**Point defects in crystals that contain tungsten compared by change in volume per atom and density of states near the Fermi level**

The table below lists the change in volume per atom and density of states near the Fermi level of 16 point defects in crystals that contain tungsten, all calculated with PBEsol in Quantum ESPRESSO 7.5.

```
crystal	crystal structure	defect	change in volume (%)	DOS within 0.4 eV of the Fermi level (states/eV per atom)
VW	Cmmm	25% Ti	2.15	1.002
NbW2	cubic Laves	Hf-doped, cell of 24 atoms	0.55	0.905
Ti3Ir2W3	Pmm2	8.33% Ta	0.43	0.710
TaW	Cmmm	6.25% Fe	-0.94	0.675
CrWN2	Pmm2	25% Nb, −1.6% biaxial strain in the (001) plane	0.41	0.565
Ta2W3Mo2	Fmm2	16.7% Nb	0.69	0.559
W2B	I4/mcm	25% C	-0.94	0.556
WMo3N4	P-6m2	25% S	10.00	0.547
W4MoN5	P-6m2	O-doped, cell of 40 atoms	0.81	0.515
W	bcc	Nb-doped, cell of 32 atoms	0.33	0.451
GaW3N	Pm-3m	25% S	5.89	0.424
TaWN2	Pmm2	8.33% O	0.25	0.411
TiWN2	P-6m2	Bi-doped, cell of 36 atoms	3.00	0.350
Ti3WC4	R-3m	16.7% V	-1.44	0.338
WSi2	I4/mmm	25% Bi	18.54	0.313
Hf2Ti2WC5	R3m	20% B	2.08	0.302
```

No crystal in the table exceeds VW with 25% Ti in density of states near the Fermi level (1.002 states/eV per atom), and none falls below Hf2Ti2WC5 with 20% B (0.302 states/eV per atom). The change in volume per atom does not follow the density of states near the Fermi level in any recognisable way in this set. Compare W2B with 25% C and WMo3N4 with 25% S. The density of states near the Fermi level hardly differs (0.556 states/eV per atom against 0.547 states/eV per atom), while the change in volume per atom differs clearly (-0.94 % against 10.00 %).